For 7 sheets that contain palladium, the table reports mean nearest-neighbour distance, work function and layer spacing. All entries come from PBE+D3(BJ) calculations run in GPAW.

```
crystal         form  mean nearest-neighbour distance (Å)  work function (eV)  layer spacing (Å)
TaNbPdS6    2 layers                                 2.40                 5.6             5.7344
PdBi2       4 layers                                 2.97                 3.8             6.4493
TaNbPdSe6   2 layers                                 2.53                 5.2             6.0787
Ta2PdSe2S4  2 layers                                 2.44                 5.5             5.8418
Ta2PdS6     2 layers                                 2.41                 5.5             5.7402
PdAs2       3 layers                                 2.70                 4.5             5.8856
Ta2PdSe6    2 layers                                 2.53                 5.1             6.0951
```

Sorting by mean nearest-neighbour distance shows a tendency: the larger the mean nearest-neighbour distance, the smaller the work function, with some departures. Among all entries, PdBi2 shows the largest mean nearest-neighbour distance (2.97 Å) and TaNbPdS6 the smallest (2.40 Å).